For 9 point defects in crystals that contain cadmium, the change in volume per atom, distance to the site's neighbours and substitution energy were computed at the r2SCAN level with VASP. The results are collected in the table.

| crystal | crystal structure | defect | change in volume (%) | mean distance to neighbours (Å) | substitution energy (eV) |
|---|---|---|---|---|---|
| Zn2CdSe3 | P3m1 | Cu-doped, cell of 24 atoms | -0.993 | 2.43 | 1.7 |
| Mg2Cd4TeSe5 | P3m1 | Zn-doped, cell of 48 atoms | -0.562 | 2.57 | 1.4 |
| MgZnCdO3 | P2_1/m | Cu-doped, cell of 24 atoms | -2.386 | 2.22 | 1.3 |
| ZnCd3Se2S2 | P3m1 | Ga-doped, cell of 32 atoms | 1.110 | 2.56 | 1.1 |
| CdGeP2 | I-42d | Au-doped, cell of 32 atoms | -1.061 | 2.45 | 1.0 |
| ZnCd5Te5Se | P3m1 | Br-doped, cell of 36 atoms | 0.519 | 2.90 | 0.6 |
| AlCdAsSe | R3m | Ga-doped, cell of 28 atoms | 0.073 | 2.48 | 0.5 |
| CdHClO | P6_3mc | Br-doped, cell of 32 atoms | 1.240 | 2.77 | 0.4 |
| CdGeAs2 | I-42d | Sn-doped, cell of 32 atoms | 1.691 | 2.71 | -0.1 |

Crystals with a larger change in volume per atom tend to have a larger distance to the site's neighbours as well. This tendency is not followed by Sn-doped CdGeAs2 and Br-doped ZnCd5Te5Se. Although Sn-doped CdGeAs2 has the larger change in volume per atom (1.691 % against 0.519 %), its distance to the site's neighbours is smaller (2.71 Å against 2.90 Å). Among the crystals listed, Sn-doped CdGeAs2 has the largest change in volume per atom, at 1.691 %, and Cu-doped MgZnCdO3 the smallest, at -2.386 %.

Only neutral defects are considered, and the energies are stated for exchange of atoms with the pure elements.